The table below holds the minimum direct gap, formation energy and mean nearest-neighbour distance of 10 crystals that contain germanium. All values were calculated with r2SCAN in VASP 6.6.1.

| crystal | structure | minimum direct gap (eV) | formation energy (eV/atom) | mean nearest-neighbour distance (Å) |
|---|---|---|---|---|
| Hf2SiGeO8 | I-4m2 | 5.618 | -3.1975 | 1.7538 |
| Si2GeSnO8 | Pmmm | 3.201 | -2.2218 | 1.8378 |
| Mg2Ge3O8 | C2/m | 4.381 | -2.2386 | 1.8927 |
| ZrTi2GeO8 | Cm | 3.348 | -3.0378 | 1.9162 |
| Si11Ge | Cm | 0.857 | 0.0183 | 2.3533 |
| SiGe | Pnnm | 0.719 | 0.0270 | 2.3675 |
| Li2GeSe3 | Imm2 | 1.003 | -0.9045 | 2.3965 |
| Ge4SnTe4Se | Cm | 0.599 | -0.0954 | 2.7698 |
| Ge4Te2SeS | C2/m | 0.304 | -0.0465 | 2.8129 |
| K3AuGe4 | Pmmn | 1.074 | -0.3155 | 2.8395 |

As a tendency, crystals whose minimum direct gap is larger have a lower formation energy. An exception is Si11Ge: its minimum direct gap is larger than that of Ge4SnTe4Se (0.857 eV against 0.599 eV), yet its formation energy is higher (0.0183 eV/atom against -0.0954 eV/atom).